## Calculated mean nearest-neighbour distance, electron affinity and ionisation energy of films that contain antimony

The following table contains the mean nearest-neighbour distance, electron affinity and ionisation energy of 14 films that contain antimony. None of the values are measured. They were obtained from calculations with PBE in VASP.

| crystal | crystal structure | film | mean nearest-neighbour distance (Å) | electron affinity (eV) | ionisation energy (eV) |
|---|---|---|---|---|---|
| Na3Sb(0001) | P6_3/mmc | 14.3 Å | 3.120 | 2.3 | 2.84 |
| LaZnSbO(100) | P4/nmm | 4.2 Å | 2.436 | 3.0 | 3.58 |
| BaCd2Sb2(11-20) | P-3m1 | 9.7 Å | 3.005 | 3.1 | 3.79 |
| Na2ZnSnSb2(100) | – | 9 Å, Sn at the surface | 2.936 | 3.4 | 3.66 |
| Al2In3Sb3As2(11-20) | R3m | 8.9 Å | 2.657 | 3.9 | 4.85 |
| Ga5Sb3As2(11-20) | R3m | 8.5 Å | 2.576 | 4.0 | 4.68 |
| GaIn3Sb4(010) | Cm | 11.6 Å | 2.776 | 4.0 | 4.53 |
| AlIn2SbP2(010) | Imm2 | 10.7 Å | 2.547 | 4.1 | 4.61 |
| Al5Sb2P3(11-20) | R3m | 8.2 Å | 2.420 | 4.2 | 5.12 |
| ZnSb(010) | Pbca | 7.8 Å | 2.659 | 4.3 | 4.52 |
| Ga2InSbAs2(11-20) | P3m1 | 6.4 Å | 2.565 | 4.5 | 4.82 |
| Ga5Sb2As2P(100) | Imm2 | 6.3 Å | 2.484 | 4.6 | 4.92 |
| Al3GaSb2P2(11-20) | R3m | 6.2 Å | 2.483 | 4.9 | 5.08 |
| Al3SbAs2(11-20) | P3m1 | 6.3 Å | 2.505 | 5.0 | 5.13 |

Among the crystals in the table, Al3SbAs2(11-20) has the highest ionisation energy, at 5.13 eV, and Na3Sb(0001) the lowest, at 2.84 eV. As a rule, though not without exceptions, the crystals whose ionisation energy is higher are also those whose electron affinity is larger. The comparison of Al2In3Sb3As2(11-20) with ZnSb(010) runs against this pattern. Although Al2In3Sb3As2(11-20) has a higher ionisation energy (4.85 eV versus 4.52 eV), its electron affinity of 3.9 eV is smaller than that of ZnSb(010) (4.3 eV). The mean ionisation energy is 4.96 eV among the 5 crystals that contain aluminium and 4.15 eV among those that do not.